Films with (11-20) faces that contain sulfur: calculated ionisation energy, mean nearest-neighbour distance, electron affinity and minimum direct gap

We calculate the ionisation energy, mean nearest-neighbour distance, electron affinity and minimum direct gap of 21 films with (11-20) faces that contain sulfur with r2SCAN, using VASP 6.6.1, and collect the results in the table below.

\begin{tabular}{lrrrrrr}
\hline
crystal & crystal structure & film & ionisation energy (eV) & mean nearest-neighbour distance (Å) & electron affinity (eV) & minimum direct gap (eV) \\
\hline
Hg2TeS(11-20) & R3m & 6.6 Å & 5.416 & 2.5935 & 4.4 & 1.0 \\
Sn3TeSeS(11-20) & P3m1 & 8.5 Å & 4.686 & 2.7324 & 3.7 & 1.2 \\
MgHg2Te2S(11-20) & P3m1 & 8.9 Å & 5.638 & 2.5980 & 4.2 & 1.4 \\
CdHgTeS(11-20) & R3m & 8.9 Å & 5.585 & 2.5879 & 4.2 & 1.4 \\
ZnHgTeS(11-20) & P3m1 & 8.6 Å & 5.781 & 2.4165 & 4.3 & 1.5 \\
Pb5Se2S3(11-20) & R-3m & 8.5 Å & 4.751 & 2.7737 & 3.2 & 1.6 \\
Sn2Pb3Se4S(11-20) & R3m & 4.2 Å & 4.800 & 2.7519 & 3.2 & 1.6 \\
CdPbSeS(11-20) & P3m1 & 4.1 Å & 5.412 & 2.6999 & 4.3 & 1.7 \\
MgHg2S3(11-20) & P3m1 & 6.2 Å & 5.969 & 2.4486 & 4.2 & 1.8 \\
ZnHgS2(11-20) & R3m & 5.9 Å & 6.075 & 2.3275 & 4.2 & 1.9 \\
Pb3Se2S(11-20) & P-3m1 & 4.3 Å & 4.940 & 2.7716 & 3.0 & 2.1 \\
Cd2HgS3(11-20) & P3m1 & 4.1 Å & 6.029 & 2.4652 & 3.9 & 2.1 \\
KInS2(11-20) & R-3m & 5.8 Å & 4.758 & 2.6626 & 2.6 & 2.2 \\
RbYS2(11-20) & R-3m & 6.1 Å & 4.263 & 2.8184 & 2.1 & 2.2 \\
Cd4HgS5(11-20) & R3m & 4.1 Å & 6.078 & 2.4647 & 3.9 & 2.2 \\
CdS(11-20) & wurtzite & 6.2 Å & 6.308 & 2.4881 & 3.9 & 2.4 \\
CdZnS2(11-20) & R3m & 7.9 Å & 6.293 & 2.3394 & 3.9 & 2.4 \\
Mg3HgSe2S2(11-20) & P3m1 & 8.3 Å & 6.276 & 2.4529 & 3.8 & 2.4 \\
MgCdS2(11-20) & R3m & 8.1 Å & 6.538 & 2.4184 & 3.6 & 2.9 \\
MgZnSeS(11-20) & R3m & 8.0 Å & 6.309 & 2.3454 & 3.2 & 3.1 \\
Zn2TeS(11-20) & R3m & 4.0 Å & 5.988 & 2.3367 & 2.8 & 3.1 \\
\hline
\end{tabular}

The mean nearest-neighbour distance ranges from 2.3275 Å for ZnHgS2(11-20) up to 2.8184 Å for RbYS2(11-20). You can see a tendency for the mean nearest-neighbour distance to be smaller where the ionisation energy is higher. The tendency breaks for CdS(11-20) and ZnHgTeS(11-20). With 6.308 eV against 5.781 eV, the ionisation energy of CdS(11-20) is higher, yet its mean nearest-neighbour distance (2.4881 Å) is larger than that of ZnHgTeS(11-20) (2.4165 Å). The trend also fails for MgCdS2(11-20) and ZnHgS2(11-20). Here MgCdS2(11-20) reaches a higher ionisation energy than ZnHgS2(11-20) does (6.538 eV and 6.075 eV), while the mean nearest-neighbour distance of MgCdS2(11-20) is larger than that of ZnHgS2(11-20) (2.4184 Å and 2.3275 Å).